## Computed minimum direct gaps of crystals that contain nitrogen

Using the unnamed code with HSE06+D3(BJ)-ATM, we calculated the minimum direct gaps of 12 crystals that contain nitrogen. Here are the numbers. Before these calculations, all structures were relaxed with PBEsol. The mean atomic mass needs no calculation of this kind, since the formula fixes it.

| crystal | structure | minimum direct gap (eV) | mean atomic mass (u) |
|---|---|---|---|
| SiGeN2O | Cc | 5.5 | 28.95 |
| YAl3Ga2N6 | Cm | 3.9 | 32.78 |
| ScAl2Ga3N6 | P3m1 | 3.9 | 32.68 |
| YAl2Ga3N6 | P3m1 | 3.2 | 36.34 |
| Sc5AlN6 | P-6m2 | 2.6 | 27.98 |
| MgScGaSnN4 | Pm | 2.4 | 39.22 |
| Al2Ga3InN6 | P3m1 | 2.3 | 38.50 |
| Ge2SnN4 | Cc | 2.3 | 45.71 |
| Sc4GaInN6 | Pm | 2.2 | 37.37 |
| Ga2InN3 | I-4m2 | 1.8 | 49.38 |
| YSc4InN6 | Pm | 1.6 | 38.97 |
| GaIn3N4 | R3m | 0.8 | 58.78 |

The largest minimum direct gap in the table belongs to SiGeN2O (5.5 eV), and the smallest to GaIn3N4 (0.8 eV). Broadly speaking, the crystals whose minimum direct gap is larger are the ones whose mean atomic mass is lower.

For MgScGaSnN4 against Sc4GaInN6 it works the other way: the larger minimum direct gap belongs to MgScGaSnN4 (2.4 eV against 2.2 eV), but the mean atomic mass of MgScGaSnN4 is higher (39.22 u against 37.37 u). On average, the minimum direct gap is 1.7 eV for the 5 crystals that contain indium and 3.4 eV for all others.